### Table of bulk modulus and density for crystals that contain sulfur

The table below lists the bulk modulus and density of 9 crystals that contain sulfur, all calculated with PBE in VASP. Calculations of this kind do not show whether all of these crystals can be made, and some of them exist only on paper.

```
crystal               bulk modulus (GPa)  density (g/cm³)
CaSnSO2 (P4/mmm)                   96.68              4.3
Ge4TeS3 (Pm-3m)                    58.66              4.8
MgS2 (R-3m)                        58.15              2.3
BeCd2Se2S (Imm2)                   55.17              4.9
Cd4TeS3 (Pmm2)                     48.00              4.9
Mg3Cd3Te2SeS3 (P31m)               44.34              4.1
SnS2 (Fd-3m)                       38.11              4.1
Cd4Hg2Te5S (P3m1)                  36.07              6.1
Ba2S3 (I4_1md)                     32.77              4.1
```

Within this set, the bulk modulus does not follow the density in any obvious way. Splitting the table into the 4 crystals that contain cadmium and the rest gives mean values of density of 5.0 g/cm³ and 3.9 g/cm³, respectively. With 6.1 g/cm³, Cd4Hg2Te5S shows the highest density in the table, while the lowest density, 2.3 g/cm³, belongs to MgS2.